Crystals of space group Pm: transverse speed of sound, longitudinal speed of sound, Young's modulus and volume per atom

For a first look at crystals of space group Pm, the table shows the transverse speed of sound, longitudinal speed of sound, Young's modulus and volume per atom of 15 of them, as calculated with MACE-MPA-0 in MACE.

```
crystal        transverse speed of sound (km/s)  longitudinal speed of sound (km/s)  Young's modulus (GPa)  volume per atom (Å³)
MgZn3Te2Se2                                 2.0                                3.87                     52                27.622
AlIn5SbAs5                                  2.0                                3.93                     55                29.626
Rb2Y2S3O                                    2.5                                4.35                     59                25.665
Zn4TeSe2S                                   2.1                                4.10                     60                24.199
Mg3Cd5O8                                    2.3                                4.94                     74                15.001
Ga6Sb2AsP3                                  2.6                                4.72                     84                24.023
Mg3ZnCd2O6                                  2.7                                5.53                     89                13.728
AlGa2As2P                                   3.0                                5.49                     99                22.597
Ti3PtSi4                                    2.6                                5.46                    121                14.625
Zr2HfNiSi4                                  2.8                                5.45                    143                16.314
Ba2Sc4ZrHfO12                               3.3                                6.33                    168                13.070
ZrTa2NbSi3Ge                                2.7                                5.15                    170                16.780
HfCdFe2Re2                                  2.2                                4.34                    171                15.649
MnFeCoNi2                                   3.1                                5.55                    208                11.425
MgBe3O4                                     5.6                               10.07                    230                 8.291
```

There is a tendency here: a larger volume per atom usually goes along with a lower longitudinal speed of sound. AlGa2As2P and Mg3Cd5O8 go against this. With 22.597 Å³, AlGa2As2P has the larger volume per atom (for Mg3Cd5O8 it is 15.001 Å³), but the longitudinal speed of sound of AlGa2As2P, 5.49 km/s, is higher than that of Mg3Cd5O8, 4.94 km/s.